The following table gives the maximum shift of a host atom and defect formation energy for 13 point defects in crystals that contain sulfur. The values are results of SevenNet-0+D3(BJ) calculations run in SevenNet.

```
crystal	crystal structure	defect	max. shift of a host atom (Å)	defect formation energy (eV)
GaInSeS	P-3m1	In-on-Ga antisite, cell of 32 atoms	0.151	0.0
BiSCl	Pnma	S-on-Cl antisite, cell of 24 atoms	0.176	1.6
Zr2Sn2Se3S5	Cm	Se-on-Sn antisite (next to 5 S and 1 Se), cell of 24 atoms	0.216	2.1
BiSBr	Pnma	S-on-Br antisite, cell of 24 atoms	0.220	1.4
HfTiS4	P-3m1	Hf interstitial, cell of 25 atoms	0.251	-3.3
ZrS2	–	S vacancy, sheet, cell of 35 atoms	0.329	2.3
BaS	rock salt	Ba interstitial, cell of 33 atoms	0.483	6.6
PtS2	CdI2 type	Pt vacancy, cell of 26 atoms	0.620	0.9
Hf2PtS6	P-3m1	Pt vacancy, cell of 35 atoms	0.748	3.0
Bi3Te2S	P-3m1	S interstitial, cell of 37 atoms	0.814	0.3
SnSeS	P2_1/m	Se interstitial, +1.6% biaxial strain in the (100) plane, cell of 25 atoms	0.830	0.8
Ga2In2SeS3	P3m1	In vacancy (next to 1 Ga and 3 S), cell of 31 atoms	1.575	2.2
SnS2	CdI2 type	F interstitial, cell of 28 atoms	1.982	-1.6
```

The crystals the Ba interstitial in BaS and the Hf interstitial in HfTiS4 mark the two ends of the range in defect formation energy, with 6.6 eV and -3.3 eV, respectively. Comparing the columns for defect formation energy and maximum shift of a host atom reveals no consistent trend.

All defects considered are neutral. Their energies refer to atoms exchanged with the pure elements.